The density and mean nearest-neighbour distance of crystals of space group R3m

The table lists 19 crystals of space group R3m with their density and mean nearest-neighbour distance. All values were calculated with PET-OMAD-S in UPET 0.3.1.

```
crystal     density (g/cm³)  mean nearest-neighbour distance (Å)
LiInH2F2              4.045                               1.9251
MgZnSe2               4.244                               2.4716
Ga3In2P5              4.439                               2.4020
Al3In2As4N            4.675                               2.3454
Cd7SeS6               4.981                               2.5293
In7As2P5              5.018                               2.5606
SiGe6Sn               5.069                               2.4573
In5SbAs2P2            5.337                               2.6015
Ga3In2As5             5.415                               2.4884
ScNbCS                5.446                               2.3147
GeSnSeS               5.509                               2.7173
Cd6HgTe7              6.112                               2.8132
Ga3In2N5              6.498                               1.9937
ZnHgSeS               6.592                               2.4313
CaHfO2F2              6.638                               2.1394
GePb2C                8.424                               2.4124
Ti3Co7Mo3             8.788                               2.4527
AlAgAu               11.175                               2.6507
Ta4Ge3               13.312                               2.7775
```

In this table, the mean nearest-neighbour distance and the density show no clear relation. Only one element differs along Ga3In2N5 1.9937 Å, Ga3In2P5 2.4020 Å, Ga3In2As5 2.4884 Å, each time one row further down the group. Each step raises the mean nearest-neighbour distance.